## Calculated formation energy and mean nearest-neighbour distance of crystals that contain molybdenum

Using PET-MAD-S 1.6 as implemented in UPET, we computed the formation energy and mean nearest-neighbour distance of 8 crystals that contain molybdenum. The table below summarizes these values. The column for mean atomic mass is derived from each formula and does not depend on the calculations.

<table>
<tr><th>crystal</th><th>formation energy (eV/atom)</th><th>mean atomic mass (u)</th><th>mean nearest-neighbour distance (Å)</th></tr>
<tr><td>ZrMo2N3 (P6_3/mmc)</td><td>-0.799</td><td>54.19</td><td>2.1751</td></tr>
<tr><td>WMoN2 (Cm)</td><td>-0.447</td><td>76.95</td><td>2.1639</td></tr>
<tr><td>WMoB4 (P-3m1)</td><td>-0.408</td><td>53.84</td><td>1.9378</td></tr>
<tr><td>Al5CuMo2 (P4/mmm)</td><td>-0.283</td><td>48.79</td><td>2.6479</td></tr>
<tr><td>AlMo3 (Pm-3n)</td><td>-0.249</td><td>78.71</td><td>2.5520</td></tr>
<tr><td>HfTaMo4 (Cmmm)</td><td>-0.150</td><td>123.87</td><td>2.7499</td></tr>
<tr><td>NbMo5 (P2/m)</td><td>-0.029</td><td>95.44</td><td>2.7205</td></tr>
<tr><td>Cu2RuMo (P4/mmm)</td><td>0.341</td><td>81.03</td><td>2.5757</td></tr>
</table>

In general, the formation energy is higher where the mean atomic mass is higher, although the trend is not strict. The trend does not hold for ZrMo2N3 and Al5CuMo2. Although the mean atomic mass of ZrMo2N3, 54.19 u, is higher than that of Al5CuMo2, 48.79 u, its formation energy is lower, at -0.799 eV/atom against -0.283 eV/atom. The same kind of exception also appears for HfTaMo4 and Cu2RuMo, where the higher mean atomic mass belongs to HfTaMo4 (123.87 u against 81.03 u) and yet the formation energy of HfTaMo4 is lower, at -0.150 eV/atom compared with 0.341 eV/atom for Cu2RuMo. The formation energy ranges from -0.799 eV/atom for ZrMo2N3 up to 0.341 eV/atom for Cu2RuMo.